Below you'll find the volume per atom and density of 10 crystals that contain dysprosium. Everything was calculated in VASP at the PBE level. The mean atomic mass is fixed by the formula alone and isn't an output of the calculations.

| crystal | structure | mean atomic mass (u) | volume per atom (Å³) | density (g/cm³) |
|---|---|---|---|---|
| DyAgH2 | P6_3/mmc | 68 | 13.06 | 8.658 |
| Dy2H | I4/mmm | 109 | 21.63 | 8.343 |
| DyAgH2 | Cmcm | 68 | 13.59 | 8.321 |
| Dy2Ti | P6/mmm | 124 | 25.70 | 8.031 |
| Dy2H | R-3m | 109 | 22.85 | 7.897 |
| Dy3GaS2 | P-6m2 | 104 | 22.93 | 7.499 |
| DyBe | R-3m | 86 | 22.60 | 6.301 |
| DyBe | P4_2/ncm | 86 | 23.65 | 6.021 |
| Dy3GaS2 | Cmmm | 104 | 43.34 | 3.968 |
| DyBe2F2 | P-6m2 | 44 | 23.33 | 3.111 |

Crystals with a larger volume per atom mostly have a lower density. It doesn't hold for Dy2Ti compared with DyBe (R-3m). Its volume per atom is larger (25.70 Å³ against 22.60 Å³), yet its density, at 8.031 g/cm³, is higher than that of DyBe (R-3m), at 6.301 g/cm³.

For Dy2Ti, the larger volume per atom would point to a lower density, but its atoms are heavier on average, 124 u versus 86 u for DyBe (R-3m). With density being mean atomic mass over volume per atom, that makes Dy2Ti the denser one. Of the crystals listed, 4 contain hydrogen. Their density averages 8.305 g/cm³, against 5.822 g/cm³ for the remaining ones.